## Crystals that contain iodine: shear modulus, elastic constant C11 and longitudinal speed of sound

Calculations with PBE in SIESTA give the shear modulus, elastic constant C11 and longitudinal speed of sound of the 11 crystals that contain iodine shown in the table. Note on the columns: the mean atomic mass is obtained from the formula, not from the calculations.

```
crystal             mean atomic mass (u)  shear modulus (GPa)  C11 (GPa)  longitudinal speed of sound (km/s)
Cs4InTl3I8 (P-3m1)                 142.2                  4.4       15.1                                1.98
Cs2PtI6 (Fm-3m)                    135.8                  6.5       19.4                                2.03
Cs4In3TlI8 (P-3m1)                 131.0                  4.3       15.2                                2.06
Cs2TeI6 (Fm-3m)                    128.3                  6.3       19.5                                2.16
KTlI2 (P-3m1)                      124.3                  5.2       19.0                                2.20
CsI (CsCl type)                    129.9                  8.1       27.7                                2.38
BaI2 (fluorite)                    130.4                  7.2       38.6                                2.59
Li3AuI4 (I4/mmm)                    90.7                 11.6       44.9                                2.76
La2Ir2I (P6_3/mmc)                 157.8                 23.0      131.0                                3.20
Ti2PI (P-6m2)                       63.4                 51.5      136.8                                5.24
Ti4P2IBr (P-6m2)                    57.5                 53.9      140.5                                5.45
```

- In general, the higher the longitudinal speed of sound, the higher the elastic constant C11, although the trend is not strict.
- The trend does not hold for every pair. Cs4In3TlI8 has the higher longitudinal speed of sound (2.06 km/s against 2.03 km/s), yet its elastic constant C11 is lower than that of Cs2PtI6 (15.2 GPa against 19.4 GPa).
- Of the crystals in the table, 5 contain caesium. Their mean longitudinal speed of sound is 2.12 km/s, against 3.57 km/s for the others.
- Of all entries, Ti4P2IBr has the highest longitudinal speed of sound (5.45 km/s) and Cs4InTl3I8 the lowest (1.98 km/s).